The mean nearest-neighbour distance and surface energy of films with (001) faces

Using MACE-MPA-0 calculations run in MACE, the mean nearest-neighbour distance and surface energy were determined for 11 films with (001) faces. The results are shown below.

```
crystal,crystal structure,film,mean nearest-neighbour distance (Å),surface energy (J/m²)
Al2Si2O7(001),C2/c,4.4 Å,1.6367,1.399
ZnMoO4(001),P2/c,4.9 Å,1.8159,0.360
SnO2(001),Pa-3,10.2 Å,2.0516,1.362
Y2O3(001),P-42_1c,5.9 Å,2.0867,1.217
RuSi(001),P2_13,9.4 Å,2.4411,2.046
Ni(001),fcc,6.9 Å,2.4566,3.178
Ni3Te2(001),P2_1/m,15.2 Å,2.5085,0.624
Ti2MoSi6(001),C222,19.6 Å,2.5520,1.710
ZrTa2Si6(001),C222,20.1 Å,2.5977,1.988
Nb5Sb4(001),I4/m,5.4 Å,2.7535,1.372
Zr(001),fcc,4.5 Å,3.0773,1.265
```

Among all entries, the largest mean nearest-neighbour distance is found for Zr(001) and the smallest mean nearest-neighbour distance for Al2Si2O7(001), with values of 3.0773 Å and 1.6367 Å respectively. No clear relation between the surface energy and the mean nearest-neighbour distance is apparent in this table. Comparing SnO2(001) with Nb5Sb4(001) is instructive here: their surface energy differs only slightly, 1.362 J/m² against 1.372 J/m², while their mean nearest-neighbour distance is clearly different, 2.0516 Å against 2.7535 Å.